We start with 8 crystals that contain mercury. Their band gaps were calculated with WC in Quantum ESPRESSO, and the table shows the results. The structures themselves come from an earlier relaxation with PBEsol, not from the method used for the properties. Unlike the other columns, the mean atomic mass needs no calculation of this kind, since it is fixed by the formula.

```
crystal      structure  mean atomic mass (u)  band gap (eV)
Hg5Se2S3          R-3m                125.71          0.000
HgTe             I-4m2                164.09          0.000
Hg5Se4S            R3m                135.09          0.000
Zn3HgTe2SeS       P3m1                 95.37          0.000
ZnHgS2           P-4m2                 82.52          0.398
In2HgTe4           I-4                134.38          0.461
HgAs2O6          P-31m                 49.60          0.727
HgAl2Se4           I-4                 81.49          1.407
```

Although the mean atomic mass is almost equal for ZnHgS2 (82.52 u) and HgAl2Se4 (81.49 u), their band gap differs clearly, 0.398 eV against 1.407 eV. Crystals with a higher mean atomic mass tend to have a smaller band gap, although the trend is not strict.

Look at In2HgTe4 and Zn3HgTe2SeS to see that the rule is not strict: In2HgTe4 has a higher mean atomic mass (134.38 u against 95.37 u), but a larger band gap (0.461 eV against 0.000 eV). The 4 crystals that contain sulfur have a mean band gap of 0.100 eV, while the rest average 0.649 eV.

It is worth knowing that WC usually gives band gaps smaller than those found by measurement.